Calculated elastic constant C12 and maximum zone-centre phonon frequency without LO shift of crystals of space group I4/mmm

Each row gives the calculated elastic constant C12 and maximum zone-centre phonon frequency without LO shift of one of 13 crystals of space group I4/mmm (PBEsol, the unnamed code).

| crystal | C12 (GPa) | max. phonon at Γ, no LO shift (cm⁻¹) |
|---|---|---|
| TaPd2 | 259 | 217.83 |
| Ta2CuRu | 237 | 222.97 |
| Zr2HfN3 | 227 | 515.63 |
| TaNbGe | 202 | 254.38 |
| Al3Mo | 189 | 379.22 |
| Ti2TaW5 | 183 | 287.64 |
| Al3Ru4Mo | 161 | 378.27 |
| Nb2W2C3 | 132 | 722.02 |
| HfTa3C4 | 129 | 652.24 |
| ThCo2Si2 | 90 | 384.40 |
| Ba2Fe2Se2Cl2O | 83 | 275.76 |
| NaLi4F5 | 30 | 591.68 |
| RbN2 | 28 | 1913.24 |

The elastic constant C12 is highest for TaPd2, at 259 GPa, and lowest for RbN2, at 28 GPa. Crystals with a higher elastic constant C12 mostly have a lower maximum zone-centre phonon frequency without LO shift. Compare Zr2HfN3 and Ba2Fe2Se2Cl2O: the elastic constant C12 is 227 GPa against 83 GPa, so higher for Zr2HfN3, but the maximum zone-centre phonon frequency without LO shift of Zr2HfN3, 515.63 cm⁻¹, is higher than the 275.76 cm⁻¹ of Ba2Fe2Se2Cl2O. The 5 crystals that contain tantalum have a mean elastic constant C12 of 202 GPa, the others one of 118 GPa.